### Calculated maximum shift of a host atom and defect formation energy for oxygen interstitials in crystals that contain oxygen

This table holds maximum shift of a host atom and defect formation energy of 10 oxygen interstitials in crystals that contain oxygen, each computed with SevenNet-0 using SevenNet 0.13.0.

```json
[
  {"crystal": "SnO2", "crystal structure": "I4_1/amd", "defect": "O interstitial, cell of 31 atoms", "max. shift of a host atom (Å)": 0.72, "defect formation energy (eV)": 4.463},
  {"crystal": "ZnCO3", "crystal structure": "R-3c", "defect": "O interstitial, cell of 41 atoms", "max. shift of a host atom (Å)": 0.64, "defect formation energy (eV)": 2.708},
  {"crystal": "GeO2", "crystal structure": "Pa-3", "defect": "O interstitial, cell of 25 atoms", "max. shift of a host atom (Å)": 0.67, "defect formation energy (eV)": 2.651},
  {"crystal": "Al2O3", "crystal structure": "C2/m", "defect": "O interstitial, cell of 61 atoms", "max. shift of a host atom (Å)": 0.39, "defect formation energy (eV)": 2.417},
  {"crystal": "Mg2SiSnO6", "crystal structure": "R3", "defect": "O interstitial, cell of 41 atoms", "max. shift of a host atom (Å)": 0.69, "defect formation energy (eV)": 2.235},
  {"crystal": "Zr3TiO8", "crystal structure": "I-42m", "defect": "O interstitial, cell of 25 atoms", "max. shift of a host atom (Å)": 0.86, "defect formation energy (eV)": 1.949},
  {"crystal": "TiZnO3", "crystal structure": "R-3", "defect": "O interstitial, cell of 41 atoms", "max. shift of a host atom (Å)": 0.76, "defect formation energy (eV)": 1.786},
  {"crystal": "ZnO", "crystal structure": "P4_2/mnm", "defect": "O interstitial, +3% biaxial strain in the (001) plane, cell of 33 atoms", "max. shift of a host atom (Å)": 0.80, "defect formation energy (eV)": 1.502},
  {"crystal": "Sc2TiSiO7", "crystal structure": "Cm", "defect": "O interstitial, cell of 34 atoms", "max. shift of a host atom (Å)": 0.93, "defect formation energy (eV)": 1.081},
  {"crystal": "Ba2TiPbO6", "crystal structure": "P4mm", "defect": "O interstitial, cell of 31 atoms", "max. shift of a host atom (Å)": 0.83, "defect formation energy (eV)": 0.844}
]
```

- The defect formation energy is highest for the O interstitial in SnO2 and lowest for the O interstitial in Ba2TiPbO6, at 4.463 eV and 0.844 eV.
- The defect formation energy tends to fall as the maximum shift of a host atom rises, with some exceptions.
- The comparison between the O interstitial in SnO2 and the O interstitial in Al2O3 breaks the pattern. The maximum shift of a host atom is 0.72 Å for the O interstitial in SnO2 and 0.39 Å for the O interstitial in Al2O3, but the defect formation energy of the O interstitial in SnO2, 4.463 eV, is higher than the 2.417 eV found for the O interstitial in Al2O3.